Here are 12 point defects in crystals that contain platinum with their distance to the site's neighbours and density of states near the Fermi level. Every value comes from a PBEsol calculation run in VASP.

```
crystal      crystal structure                                                             defect  mean distance to neighbours (Å)  DOS within 0.4 eV of the Fermi level (states/eV per atom)
ZnCdPt2                 P4/mmm                                         Sn-doped, cell of 32 atoms                           2.8821                                                       0.23
PdPtTe2                   Pmmm                                                           12.5% Ag                           2.7127                                                       0.24
CoPtSi4                 P4/mmm                                         Zn-doped, cell of 24 atoms                           2.4962                                                       0.26
In7Pt3                   Im-3m                                                           3.57% Hg                           2.8264                                                       0.26
Pd3PtSi2Ge2                 Pm                                                             25% Sn                           2.7297                                                       0.27
Au4Pt                     R-3m                                         Zn-doped, cell of 35 atoms                           2.8201                                                       0.33
Cu3Pt               Cu3Au type                                         Mn-doped, cell of 32 atoms                           2.6105                                                       0.38
Al2Pt             antifluorite                                         Si-doped, cell of 24 atoms                           2.4925                                                       0.38
ZrPt3Si4                    Pm  Nb-doped, −3% biaxial strain in the (001) plane, cell of 32 atoms                           2.7132                                                       0.44
PdPtSi                    C2/m                                         Zn-doped, cell of 24 atoms                           2.6775                                                       0.44
PtTe                      R-3m                                         In-doped, cell of 28 atoms                           2.8284                                                       0.46
Au3Pt4                    R-3m                                                             25% Pd                           2.7902                                                       1.00
```

In this table, distance to the site's neighbours and density of states near the Fermi level show no clear connection. Sn-doped ZnCdPt2 has the largest distance to the site's neighbours in the table, at 2.8821 Å, and Si-doped Al2Pt the smallest, at 2.4925 Å.